### Maximum gap near the Fermi level and defect formation energy of silicon vacancies

Below are the maximum gap near the Fermi level and defect formation energy of 10 silicon vacancies. All values come from r2SCAN calculations run in VASP 6.6.1.

| crystal | crystal structure | defect | max. gap near the Fermi level (eV) | defect formation energy (eV) |
|---|---|---|---|---|
| Si3SnO8 | C2/m | Si vacancy (site 2 of 2), cell of 47 atoms | 3.8 | 14.6 |
| MgSiO3 | R3c | Si vacancy, cell of 39 atoms | 5.8 | 13.9 |
| Si2N2O | Cmc2_1 | Si vacancy, cell of 29 atoms | 4.0 | 13.0 |
| SiGeO4 | I-4 | Si vacancy, cell of 29 atoms | 4.0 | 12.8 |
| Si5GeN8 | Cc | Si vacancy (site 3 of 5), cell of 27 atoms | 3.1 | 11.8 |
| BaSi6N8O | Imm2 | Si vacancy (next to 4 N), cell of 31 atoms | 3.3 | 11.7 |
| Mg2SiGeN4 | I-4 | Si vacancy, cell of 39 atoms | 1.9 | 11.3 |
| SiC | wurtzite | Si vacancy, cell of 35 atoms | 1.2 | 7.2 |
| TiSiC2 | Cm | Si vacancy (site 4 of 5), cell of 39 atoms | 0.5 | 6.0 |
| SiGe2 | I4_1/amd | Si vacancy, cell of 29 atoms | 0.3 | 3.2 |

The highest defect formation energy in the table belongs to the Si vacancy in Si3SnO8, at 14.6 eV, and the lowest to the Si vacancy in SiGe2, at 3.2 eV. Crystals with a larger maximum gap near the Fermi level mostly have a higher defect formation energy as well.

The Si vacancy in Si2N2O and the Si vacancy in Si3SnO8 go against this tendency. The maximum gap near the Fermi level of the Si vacancy in Si2N2O is larger (4.0 eV against 3.8 eV), yet its defect formation energy is lower: 13.0 eV against 14.6 eV. Splitting the table gives a mean defect formation energy of 13.2 eV for the 5 crystals that contain oxygen and 7.9 eV for all others. The energies listed are for neutral defects. The pure elements serve as the source and sink of exchanged atoms.